# Lattice parameter a and band gap for a set of crystals of space group P6_3mc that contain tellurium

For 9 crystals of space group P6_3mc that contain tellurium, the lattice parameter a and band gap given below were obtained from PBEsol calculations carried out in VASP. The mean atomic mass is not a result of the calculations but follows directly from the chemical formula.

| crystal | mean atomic mass (u) | a (Å) | band gap (eV) |
|---|---|---|---|
| HgTe | 164.09 | 4.606 | 0.000 |
| HgPbTe2 | 165.75 | 4.592 | 0.301 |
| CdTe | 120.00 | 4.589 | 0.664 |
| MgTe | 75.95 | 4.558 | 2.364 |
| Cd3Te2Se | 111.90 | 4.495 | 0.252 |
| Zn2CdTe3 | 104.33 | 4.371 | 0.838 |
| Cd2TeS | 96.12 | 4.354 | 0.000 |
| Zn2TeS | 72.60 | 4.043 | 0.247 |
| CuTe | 95.57 | 4.008 | 0.000 |

Lattice parameter a and mean atomic mass are positively correlated in this set: crystals whose lattice parameter a is larger mostly have a higher mean atomic mass. This does not apply to every pair. MgTe has a larger lattice parameter a than Zn2CdTe3 (4.558 Å and 4.371 Å) and nevertheless a lower mean atomic mass (75.95 u and 104.33 u).